We used VASP with PBE+U to calculate the formation energy and maximum atomic spin moment of 8 crystals of four elements, and the table summarizes what came out.

```
crystal,formation energy (eV/atom),max. spin moment of an atom (μB)
Li2CoGe2O6 (Fdd2),-2.105,2.7
NaVPdF6 (P31c),-2.568,1.9
Li3FeNi4O8 (C2/m),-1.550,4.2
Li3TiFe4O8 (P-1),-2.134,4.2
Nb2Zn2Fe2O9 (Cc),-2.295,3.7
Ca3Gd2Co17Ge8 (Amm2),-0.243,7.0
BaSr3V2O8 (Cm),-2.987,1.0
Sr5CrCo2O10 (Cm),-2.500,2.9
```

- As a rule, though not in every case, the crystals with a larger maximum atomic spin moment are also those with a higher formation energy.
- Nb2Zn2Fe2O9 and Li2CoGe2O6 go against this tendency: with a maximum atomic spin moment of 3.7 μB, Nb2Zn2Fe2O9 exceeds Li2CoGe2O6 (2.7 μB) in this respect, yet its formation energy, -2.295 eV/atom, is lower than that of Li2CoGe2O6, -2.105 eV/atom.
- Of all the crystals listed, Ca3Gd2Co17Ge8 has the highest formation energy (-0.243 eV/atom) and BaSr3V2O8 the lowest (-2.987 eV/atom).